## Calculated minimum optical phonon frequency, mean nearest-neighbour distance, Young's modulus and longitudinal speed of sound for crystals that contain chlorine

Below, minimum optical phonon frequency, mean nearest-neighbour distance, Young's modulus and longitudinal speed of sound for 11 crystals that contain chlorine. All of it was calculated in MACE at the MACE-MPA-0 level.

```
crystal,min. optical phonon at Γ (cm⁻¹),mean nearest-neighbour distance (Å),Young's modulus (GPa),longitudinal speed of sound (km/s)
SrHgPCl (Pmm2),38.5,2.719,25,2.7
CsPbCl3 (cubic perovskite),18.3,3.114,26,3.0
Cs2NaLaCl6 (P4/mmm),-39.0,3.006,22,3.0
CsHgCl3 (cubic perovskite),37.2,2.927,30,3.1
Li6CdCl8 (Fm-3m),72.0,2.616,45,4.7
Mn2NCl (P-4m2),113.9,2.032,57,4.7
Mg2PCl (R3m),53.9,2.457,24,4.7
CaLi6Cl8 (Fm-3m),79.1,2.635,44,5.1
Li6MnCl8 (Fm-3m),97.0,2.566,48,5.2
Mg2PCl (P-6m2),104.8,2.581,42,5.9
Li6BrClO2 (P4/mmm),100.2,2.133,97,6.6
```

On the whole, the crystals with a higher minimum optical phonon frequency are the ones with a smaller mean nearest-neighbour distance. Take CaLi6Cl8 and Mg2PCl (R3m): the minimum optical phonon frequency is higher for CaLi6Cl8 (79.1 cm⁻¹ against 53.9 cm⁻¹), but the mean nearest-neighbour distance is larger (2.635 Å against 2.457 Å). Look for negative entries in the phonon frequencies. Those are imaginary frequencies written with a minus sign, and they tell us the structure isn't stable as it stands.